Computed formation energy and density of states near the Fermi level of crystals of space group I4/mmm

For 10 crystals of space group I4/mmm, the formation energy and density of states near the Fermi level were calculated with PBEsol in GPAW. The results are given below. The mean atomic mass is not a calculated result but follows directly from the formula.

<table>
<tr><th>crystal</th><th>formation energy (eV/atom)</th><th>mean atomic mass (u)</th><th>DOS within 0.2 eV of the Fermi level (states/eV per atom)</th></tr>
<tr><td>TiTa2N3</td><td>-1.36</td><td>75.3</td><td>0.43</td></tr>
<tr><td>BaRh2Ge2</td><td>-0.76</td><td>97.7</td><td>0.29</td></tr>
<tr><td>CaNi2Si2</td><td>-0.69</td><td>42.7</td><td>0.58</td></tr>
<tr><td>YCu2PS2</td><td>-0.55</td><td>51.8</td><td>0.85</td></tr>
<tr><td>BaNi2Ge2</td><td>-0.49</td><td>80.0</td><td>0.63</td></tr>
<tr><td>LaCu2PS2</td><td>-0.46</td><td>60.2</td><td>1.31</td></tr>
<tr><td>Zn3Te2Se</td><td>-0.22</td><td>88.4</td><td>0.41</td></tr>
<tr><td>PtGe2</td><td>-0.02</td><td>113.4</td><td>0.57</td></tr>
<tr><td>CaLi2</td><td>0.01</td><td>18.0</td><td>0.80</td></tr>
<tr><td>Hg4CI4</td><td>0.34</td><td>146.9</td><td>0.37</td></tr>
</table>

Ranked by density of states near the Fermi level, the crystals largely fall in the reverse order in mean atomic mass, but the match is not exact. Compare LaCu2PS2 and CaNi2Si2: the density of states near the Fermi level is 1.31 states/eV per atom for LaCu2PS2 and 0.58 states/eV per atom for CaNi2Si2, so LaCu2PS2 has the higher density of states near the Fermi level. Its mean atomic mass is nevertheless higher, at 60.2 u against 42.7 u.

A close match in density of states near the Fermi level (0.58 states/eV per atom for CaNi2Si2, 0.57 states/eV per atom for PtGe2) does not carry over to mean atomic mass, which is 42.7 u for CaNi2Si2 and 113.4 u for PtGe2. Of the crystals in the table, LaCu2PS2 has the highest density of states near the Fermi level, at 1.31 states/eV per atom, and BaRh2Ge2 has the lowest density of states near the Fermi level, at 0.29 states/eV per atom.